Listed below are the mean nearest-neighbour distance and density of 10 crystals that contain gallium, as calculated with r2SCAN in VASP.

```
crystal,structure,mean nearest-neighbour distance (Å),density (g/cm³)
GaCuW2O8,C2/c,1.884,8.1
MgAl2Ga2CdO8,Imm2,1.951,5.2
AlGaIn3N5,R3m,2.009,6.2
BaZrGa2O6,P4/mmm,2.060,6.8
GaInAg2O4,P-3m1,2.079,7.2
GaCuHg2S4,Ama2,2.356,6.2
Ga2In2As3N,R3m,2.358,5.7
Ga5As2P3,C2,2.379,4.6
Ga3CuP2Te2,P-4m2,2.448,5.2
ThGaRh,P-62m,2.795,11.0
```

In this table, density and mean nearest-neighbour distance show no clear relation. Of all entries, ThGaRh has the highest density (11.0 g/cm³) and Ga5As2P3 the lowest (4.6 g/cm³).